Table of calculated density of states near the Fermi level and maximum atomic spin moment: single layers that contain selenium

The table lists the density of states near the Fermi level and maximum atomic spin moment of 7 single layers that contain selenium, calculated with LDA in VASP.

```
crystal   DOS within 0.2 eV of the Fermi level (states/eV per atom)  max. spin moment of an atom (μB)
NbVSe4                                                          1.0                             0.002
V2SeS3                                                          0.9                             0.136
VMoTe3Se                                                        0.8                             0.000
VSe2                                                            0.7                             0.225
Mn2TeSe                                                         0.7                             1.342
MnPSe3                                                          0.7                             1.722
HfVSeS3                                                         0.6                             0.286
```

In general, the maximum atomic spin moment falls as the density of states near the Fermi level rises, although not in every case. The tendency does not hold between MnPSe3 and HfVSeS3: the density of states near the Fermi level is 0.7 states/eV per atom for MnPSe3 and 0.6 states/eV per atom for HfVSeS3, but the maximum atomic spin moment is 1.722 μB for MnPSe3 and 0.286 μB for HfVSeS3, so MnPSe3 has the larger maximum atomic spin moment. The largest maximum atomic spin moment belongs to MnPSe3 (1.722 μB), the smallest to VMoTe3Se (0.000 μB).